Comparison of crystals of space group F-43m that contain oxygen by lattice parameters a

For 14 crystals of space group F-43m that contain oxygen, the table gives the lattice parameters a. These are calculated values, obtained with SevenNet-l3i5+D3(BJ) in SevenNet 0.13.0. No calculation is behind the mean atomic mass. It is fixed by the composition given in the formula. Not every crystal here has been made, and these calculations cannot tell which ones can be. Some exist only on paper.

| crystal | a (Å) | mean atomic mass (u) |
|---|---|---|
| Ag8S3O | 10.483 | 81.3 |
| Ag8SO3 | 9.913 | 78.6 |
| GeSnO4 | 8.440 | 42.6 |
| BaNaCeSbO6 | 8.436 | 51.8 |
| BaSrZrSnO6 | 8.326 | 53.1 |
| ZrSiO4 | 8.311 | 30.6 |
| HfSiO4 | 8.232 | 45.1 |
| BaSrZrTiO6 | 8.161 | 46.0 |
| SnSiO4 | 8.156 | 35.1 |
| BaCaZrTiO6 | 8.120 | 41.2 |
| NaSrHfNbO6 | 8.116 | 47.8 |
| NaCaHfNbO6 | 8.078 | 43.0 |
| TiSiO4 | 7.937 | 23.3 |
| GeCO4 | 7.140 | 24.8 |

Of all entries, Ag8S3O has the largest lattice parameter a (10.483 Å) and GeCO4 has the smallest lattice parameter a (7.140 Å). Crystals with a larger lattice parameter a tend to have a higher mean atomic mass as well, though the trend has exceptions. A case that breaks the pattern is ZrSiO4. Its lattice parameter a of 8.311 Å is larger than the 8.116 Å of NaSrHfNbO6, and yet its mean atomic mass, at 30.6 u, is lower than the 47.8 u of NaSrHfNbO6. There is also an exception in GeSnO4 relative to BaSrZrTiO6. Its lattice parameter a of 8.440 Å is larger than the 8.161 Å of BaSrZrTiO6, but its mean atomic mass of 42.6 u is lower than BaSrZrTiO6's 46.0 u. Consider TiSiO4 7.937 Å, ZrSiO4 8.311 Å, HfSiO4 8.232 Å. Only one element differs between neighbours, moving down a group, and the lattice parameter a changes direction along the way.